**Results for point defects in crystals that contain selenium, substitution energy, change in volume per atom and distance to the site's neighbours**

The table lists 6 point defects in crystals that contain selenium. For each, the substitution energy, change in volume per atom and distance to the site's neighbours come from PBE calculations run in VASP.

| crystal | crystal structure | defect | substitution energy (eV) | change in volume (%) | mean distance to neighbours (Å) |
|---|---|---|---|---|---|
| LaSe | rock salt | I-doped, cell of 32 atoms | 2.05 | 1.14 | 3.193 |
| Cd2TeSe | P3m1 | Bi-doped, cell of 36 atoms | 1.85 | 0.45 | 2.882 |
| SnPb5Se6 | P2/m | Ag-doped, cell of 24 atoms | 1.40 | -3.18 | 2.950 |
| LiPSe2 | Cc | As-doped, +2.4% biaxial strain in the (100) plane, cell of 32 atoms | 1.10 | 0.26 | 2.349 |
| ZnHgTeSe | R3m | In-doped, cell of 28 atoms | 0.43 | 2.60 | 2.877 |
| NaMo3Se3 | P6_3/m | Li-doped, cell of 28 atoms | 0.26 | 0.30 | 3.449 |

Sorting by distance to the site's neighbours does not sort the change in volume per atom in any recognizable way. Li-doped NaMo3Se3 has the largest distance to the site's neighbours in the table (3.449 Å). The smallest distance to the site's neighbours belongs to As-doped LiPSe2 (2.349 Å). The energies given are for neutral defects, and the atoms added or removed are exchanged with the pure elements.